Calculated values of maximum gap near the Fermi level, maximum atomic spin moment and distance to the site's neighbours for a set of point defects in crystals that contain calcium

We ran r2SCAN calculations in VASP for 11 point defects in crystals that contain calcium, and the table shows the resulting maximum gap near the Fermi level, maximum atomic spin moment and distance to the site's neighbours.

```
crystal    crystal structure                      defect  max. gap near the Fermi level (eV)  max. spin moment of an atom (μB)  mean distance to neighbours (Å)
NaCa2TlI6               Amm2  Te-doped, cell of 30 atoms                               2.777                               0.4                            3.270
Ba2CaWO6                I4/m   K-doped, cell of 30 atoms                               3.270                               0.1                            3.024
CaTaAlO5                C2/c  Hg-doped, cell of 32 atoms                               3.109                               0.3                            2.140
Ca3WO6                P2_1/c                    4.17% Cl                               3.222                               0.6                            2.534
Ca2AsI                  P3m1                    11.1% Sn                               1.108                               0.3                            3.116
SrCaOsH6               F-43m  Co-doped, cell of 36 atoms                               1.805                               0.6                            1.603
CaH2CClO3               C2/m  Se-doped, cell of 32 atoms                               1.999                               0.5                            2.246
CaCu2O2             I4_1/amd                      25% Co                               1.065                               1.9                            1.832
CaAs2O6                P-31m  Si-doped, cell of 27 atoms                               4.317                               0.1                            1.784
CaO                rock salt                     3.7% Ge                               1.446                               0.7                            2.658
CaMoO4                I4_1/a                     6.25% N                               1.956                               0.5                            1.838
```

There is a general trend in the table for the maximum gap near the Fermi level to be smaller where the maximum atomic spin moment is larger. One exception is Ca3WO6 with 4.17% Cl. Its maximum atomic spin moment is larger than that of Ca2AsI with 11.1% Sn (0.6 μB against 0.3 μB), yet its maximum gap near the Fermi level is larger (3.222 eV against 1.108 eV).